This table contains 6 carbon-doped crystals that contain antimony together with their distance to the site's neighbours, substitution energy and change in volume per atom. None of the values were taken from elsewhere, since I calculated all of them with PBEsol in the unnamed plane-wave code.

| crystal | crystal structure | defect | mean distance to neighbours (Å) | substitution energy (eV) | change in volume (%) |
|---|---|---|---|---|---|
| InBSbN | R3m | C-doped, cell of 28 atoms | 1.5645 | 1.3 | 0.068 |
| AlIn3Sb3N | R3m | C-doped, +1.2% biaxial strain in the (0001) plane, cell of 32 atoms | 1.9954 | 1.7 | 0.106 |
| CuSbS2 | Pnma | C-doped, cell of 32 atoms | 2.0208 | 4.2 | -2.119 |
| AlGaSbP | R3m | C-doped, cell of 28 atoms | 2.0435 | 2.4 | -4.090 |
| In6SbAs2P3 | P31m | C-doped, cell of 36 atoms | 2.2229 | 3.1 | -2.947 |
| GaSb | zinc blende | C-doped, cell of 32 atoms | 2.3028 | 3.9 | -2.680 |

At the top of the range for substitution energy is C-doped CuSbS2 with 4.2 eV, and at the bottom is C-doped InBSbN with 1.3 eV. There is a rough trend in the table. The crystals with a higher substitution energy usually also have a larger distance to the site's neighbours. An example that breaks the pattern is C-doped CuSbS2 compared with C-doped In6SbAs2P3. Its substitution energy (4.2 eV) is higher than that of C-doped In6SbAs2P3 (3.1 eV), and still its distance to the site's neighbours (2.0208 Å) is smaller than the 2.2229 Å of C-doped In6SbAs2P3. I treated the defects as neutral, and the defect energies are given for exchange of atoms with the pure elements.